Crystals of three elements: effective hole mass and density

The following table collects calculated effective hole mass and density for 11 crystals of three elements. We obtain them with PBE in GPAW.

```
crystal   structure  hole mass (mₑ)  density (g/cm³)
WSO6            R-3            2.83              6.3
Ge3SnO8        Immm            1.39              6.1
TlCu7O4        P2/m            1.24              6.5
Zr3Ge3N8         C2            1.00              5.5
ZnGeN2       P2_1/c            0.60              5.6
PbTiO3         Amm2            0.51              7.7
Mg4TeSe3      P-43m            0.48              3.3
ZnGeN2       Pna2_1            0.45              5.9
Al6AsP5        P3m1            0.39              2.5
Zn2TeSe        P3m1            0.20              5.3
Al2InSb3      I-4m2            0.10              4.6
```

The density ranges from 2.5 g/cm³ for Al6AsP5 to 7.7 g/cm³ for PbTiO3. In most cases, a crystal with a larger effective hole mass also shows a higher density. The tendency does not hold for Ge3SnO8 and PbTiO3. Although Ge3SnO8 has a larger effective hole mass (1.39 mₑ against 0.51 mₑ), its density is lower than that of PbTiO3 (6.1 g/cm³ against 7.7 g/cm³).